The outward shift of the neighbours, maximum shift of a host atom and defect formation energy of point defects in crystals that contain silicon

The table lists the outward shift of the neighbours, maximum shift of a host atom and defect formation energy of 8 point defects in crystals that contain silicon. All values were calculated with MACE-MPA-0 in MACE 0.3.16.

| crystal | crystal structure | defect | mean outward shift of neighbours (Å) | max. shift of a host atom (Å) | defect formation energy (eV) |
|---|---|---|---|---|---|
| Cr3Si | Pm-3n | Si-on-Cr antisite, cell of 32 atoms | 0.02 | 0.032 | 0.2 |
| TiTaSi2 | R-3m | Ta-on-Ti antisite, cell of 28 atoms | 0.03 | 0.038 | 0.8 |
| SiGe | R3m | Si-on-Ge antisite (site 3 of 5), cell of 30 atoms | −0.04 | 0.046 | 0.0 |
| TiSi4C5 | R3m | Si-on-Ti antisite, cell of 40 atoms | −0.09 | 0.115 | 0.1 |
| Si3Ge3N8 | P-6 | N vacancy (next to 3 Ge), cell of 27 atoms | −0.13 | 0.129 | 2.3 |
| LuTiSi | P4/nmm | Si-on-Ti antisite, cell of 24 atoms | −0.03 | 0.157 | 0.1 |
| Ti3Co3SiGe2 | P-6 | Co-on-Ti antisite, cell of 27 atoms | −0.04 | 0.254 | 1.6 |
| SiO2 | Ima2 | O vacancy (site 3 of 3), cell of 35 atoms | −0.36 | 0.367 | 5.8 |

The O vacancy in SiO2 has the largest maximum shift of a host atom in the table, at 0.367 Å. The Si-on-Cr antisite in Cr3Si has the smallest, at 0.032 Å. Where the outward shift of the neighbours is larger, the maximum shift of a host atom is mostly smaller. The Si-on-Ti antisite in LuTiSi and the Si-on-Ti antisite in TiSi4C5 break the tendency. With −0.03 Å, the outward shift of the neighbours of the Si-on-Ti antisite in LuTiSi is larger than the −0.09 Å of the Si-on-Ti antisite in TiSi4C5. Its maximum shift of a host atom, 0.157 Å, is larger than the 0.115 Å of the Si-on-Ti antisite in TiSi4C5.